## Ionisation energy, minimum direct gap and surface energy of films with (010) faces

The table lists the ionisation energy, minimum direct gap and surface energy of 6 films with (010) faces, calculated with vdW-DF-cx in SIESTA.

<table>
<tr><th>crystal</th><th>crystal structure</th><th>film</th><th>ionisation energy (eV)</th><th>minimum direct gap (eV)</th><th>surface energy (J/m²)</th></tr>
<tr><td>SiGeO4(010)</td><td>Cmmm</td><td>12.4 Å</td><td>7.824</td><td>1.9</td><td>1.4</td></tr>
<tr><td>CaZnF4(010)</td><td>Cmmm</td><td>10.6 Å</td><td>7.687</td><td>4.7</td><td>0.7</td></tr>
<tr><td>TiSiO4(010)</td><td>Cmmm</td><td>12.6 Å</td><td>7.667</td><td>1.1</td><td>1.4</td></tr>
<tr><td>ZnWO4(010)</td><td>P2/c</td><td>17.5 Å</td><td>7.177</td><td>2.9</td><td>0.7</td></tr>
<tr><td>CdSb(010)</td><td>Pbca</td><td>4.1 Å</td><td>4.459</td><td>1.3</td><td>0.5</td></tr>
<tr><td>ZrO2(010)</td><td>P2_1/c</td><td>10.5 Å</td><td>3.483</td><td>2.3</td><td>2.7</td></tr>
</table>

In this table, the surface energy does not follow the minimum direct gap in any clear way.